# Calculated volume per atom and density of crystals that contain nickel

We calculated the volume per atom and density of 11 crystals that contain nickel. The method was EAM. The calculations ran in LAMMPS. The mean atomic mass was not calculated. It is taken from the formula.

| crystal | volume per atom (Å³) | mean atomic mass (u) | density (g/cm³) |
|---|---|---|---|
| NiPt2 (I4/mmm) | 13.441 | 149.62 | 18.48 |
| CoNi3Pt2 (Cm) | 11.929 | 104.20 | 14.50 |
| Fe4Ni7Pt5 (P-4m2) | 11.889 | 100.60 | 14.05 |
| Co4NiPt2 (C2/m) | 12.076 | 97.80 | 13.45 |
| NiCuPt (half-Heusler) | 13.710 | 105.77 | 12.81 |
| FeNi4Au2 (R-3m) | 12.968 | 97.79 | 12.52 |
| TaNi3 (Pmmn) | 11.932 | 89.26 | 12.42 |
| Fe2Co6Ni6PdPt (I-42m) | 11.479 | 69.93 | 10.12 |
| NiCu2 (Immm) | 11.525 | 61.93 | 8.92 |
| Fe4CoNi2 (R-3m) | 11.526 | 57.10 | 8.23 |
| Fe4Ni (I4/mmm) | 11.444 | 56.41 | 8.19 |

The density ranges from 8.19 g/cm³ for Fe4Ni to 18.48 g/cm³ for NiPt2. The mean atomic mass and the density tend to rise together. There may be exceptions. The tendency does not hold for NiCuPt and Fe4Ni7Pt5. The mean atomic mass of NiCuPt is 105.77 u, that of Fe4Ni7Pt5 is 100.60 u. The density of NiCuPt is 12.81 g/cm³, that of Fe4Ni7Pt5 is 14.05 g/cm³, so it is lower for NiCuPt. NiCuPt has the heavier atoms. Still, it is the less dense of the two. Its atoms take up more room, 13.710 Å³ per atom against 11.889 Å³ for Fe4Ni7Pt5. Density is mean atomic mass over volume per atom, so this explains the result. Split the table into two groups. The 6 crystals that contain platinum have a mean density of 13.90 g/cm³. The rest have a mean of 10.06 g/cm³.